For 15 crystals that contain arsenic, the density, volume per atom and formation energy were calculated with LDA. The calculations were performed with VASP 6.6.1, and the results are collected in the table.

| crystal | density (g/cm³) | volume per atom (Å³) | formation energy (eV/atom) |
|---|---|---|---|
| NiGeAs (half-Heusler) | 7.41 | 15.41 | −0.180 |
| Hg2AsBr (R3m) | 7.69 | 30.00 | −0.182 |
| Nb4AsP3 (C2) | 7.12 | 15.74 | −1.021 |
| Hf3Cu4As2 (P-62m) | 11.81 | 14.67 | −0.535 |
| SrPtAs (P6_3/mmc) | 8.75 | 22.63 | −1.032 |
| AlIn6As7 (I-4m2) | 5.51 | 26.70 | −0.234 |
| Al3In3Sb5As (P3m1) | 5.10 | 30.10 | −0.111 |
| AuSiAs (half-Heusler) | 8.68 | 19.12 | 0.193 |
| GaIn3As4 (R3m) | 5.67 | 26.15 | −0.210 |
| MgCd5As4 (P-42m) | 6.05 | 24.30 | 0.031 |
| TaWMoAsP2 (Cm) | 11.02 | 15.01 | −0.588 |
| AlIn2Sb2As (Imm2) | 5.37 | 29.62 | −0.147 |
| NaAs3 (R-3m) | 3.28 | 31.37 | 0.394 |
| In2BAsP2 (P-3m1) | 6.13 | 17.03 | 0.322 |
| AlGaSbAs (Pm) | 4.82 | 25.28 | −0.216 |

In general, a larger volume per atom is accompanied by a lower density. An exception to this trend is Hg2AsBr: its volume per atom is larger than that of MgCd5As4 (30.00 Å³ vs 24.30 Å³), yet its density is higher (7.69 g/cm³ vs 6.05 g/cm³). Since density is the mean atomic mass divided by the volume per atom, the greater density of Hg2AsBr relative to MgCd5As4 results from its heavier atoms (139.00 u against 88.60 u), despite its larger volume per atom. With 31.37 Å³, NaAs3 has the largest volume per atom of all crystals in the table, whereas the volume per atom of Hf3Cu4As2 is smallest, at 14.67 Å³. A mean volume per atom of 15.93 Å³ is obtained for the 3 crystals that contain phosphorus, compared with 24.61 Å³ for the rest.